Using VASP 6.6.1 and PBEsol, we obtained the mean nearest-neighbour distance, density and formation energy of 12 crystals that contain nickel, listed in the table that follows. Calculations of this kind do not tell us whether all of these crystals can be made, and some of them exist only on paper.

```json
[
  {"crystal": "MnFeNi3Pd3 (P2/m)", "mean nearest-neighbour distance (Å)": 2.56, "density (g/cm³)": 10.055, "formation energy (eV/atom)": -0.0774},
  {"crystal": "NiCu7 (C2/m)", "mean nearest-neighbour distance (Å)": 2.50, "density (g/cm³)": 9.340, "formation energy (eV/atom)": -0.0003},
  {"crystal": "MgZrNi2Sb2 (R3m)", "mean nearest-neighbour distance (Å)": 2.59, "density (g/cm³)": 7.164, "formation energy (eV/atom)": -0.6442},
  {"crystal": "Mg2NiH4 (Cmmm)", "mean nearest-neighbour distance (Å)": 1.73, "density (g/cm³)": 2.940, "formation energy (eV/atom)": -0.2166},
  {"crystal": "MnCoNiPt (Imma)", "mean nearest-neighbour distance (Å)": 2.54, "density (g/cm³)": 12.694, "formation energy (eV/atom)": -0.0900},
  {"crystal": "TaNiGe2 (I4/mmm)", "mean nearest-neighbour distance (Å)": 2.65, "density (g/cm³)": 10.996, "formation energy (eV/atom)": -0.0036},
  {"crystal": "Ni7RuSi4 (C2/m)", "mean nearest-neighbour distance (Å)": 2.33, "density (g/cm³)": 7.888, "formation energy (eV/atom)": -0.5852},
  {"crystal": "NiPd2PtSi4 (P4mm)", "mean nearest-neighbour distance (Å)": 2.40, "density (g/cm³)": 8.929, "formation energy (eV/atom)": -0.5815},
  {"crystal": "NiPd3Ru2Si3 (Pm)", "mean nearest-neighbour distance (Å)": 2.35, "density (g/cm³)": 9.255, "formation energy (eV/atom)": -0.5441},
  {"crystal": "NiPdSn2 (Pmc2_1)", "mean nearest-neighbour distance (Å)": 2.57, "density (g/cm³)": 9.445, "formation energy (eV/atom)": -0.4086},
  {"crystal": "Mn6NiIrN2 (P4/mmm)", "mean nearest-neighbour distance (Å)": 1.99, "density (g/cm³)": 10.040, "formation energy (eV/atom)": -0.2414},
  {"crystal": "NiPt2Ru (P4/mmm)", "mean nearest-neighbour distance (Å)": 2.67, "density (g/cm³)": 16.884, "formation energy (eV/atom)": 0.0563}
]
```

As a rule, though not a strict one, the formation energy increases along with the density. One departure concerns MnCoNiPt and NiCu7. With 12.694 g/cm³, MnCoNiPt has a higher density than NiCu7 with 9.340 g/cm³, but its formation energy is lower: −0.0900 eV/atom compared with −0.0003 eV/atom. A second exception is NiPd2PtSi4, which has a higher density than Mg2NiH4 (8.929 g/cm³ against 2.940 g/cm³), yet its formation energy is lower than that of Mg2NiH4 (−0.5815 eV/atom against −0.2166 eV/atom). At the top end of the formation energy values sits NiPt2Ru with 0.0563 eV/atom. At the bottom end is MgZrNi2Sb2 with −0.6442 eV/atom.